**The mean nearest-neighbour distance, surface energy and work function of films with (11-20) faces that contain silicon**

For 9 films with (11-20) faces that contain silicon, the table gives the mean nearest-neighbour distance, surface energy and work function as calculated with PBEsol in VASP.

```
crystal           crystal structure   film  mean nearest-neighbour distance (Å)  surface energy (J/m²)  work function (eV)
V2SiC(11-20)                   R-3m  8.6 Å                                 2.11                  2.616               4.102
Si3GeC2(11-20)                 P3m1  9.8 Å                                 1.93                  0.844               4.529
LaNi2Si(11-20)                 R-3m  6.0 Å                                 2.42                  1.631               3.709
Ni2MoSi3(11-20)                 R3m  5.6 Å                                 2.30                  2.061               4.593
TiNiSi4(11-20)                 R-3m  3.6 Å                                 2.30                  1.641               4.333
AlCo2Si2(11-20)               P-3m1  7.8 Å                                 2.28                  1.900               4.913
HfSiC2(11-20)                  P3m1  4.9 Å                                 1.94                  2.009               3.662
CoNiMoSi3(11-20)                R3m  5.7 Å                                 2.29                  2.151               4.622
WSi2(11-20)                  P6_222  9.9 Å                                 2.52                  2.278               4.617
```

In the table, the largest mean nearest-neighbour distance belongs to WSi2(11-20) (2.52 Å) and the smallest mean nearest-neighbour distance to Si3GeC2(11-20) (1.93 Å). No evident pattern links the mean nearest-neighbour distance to the work function among these crystals.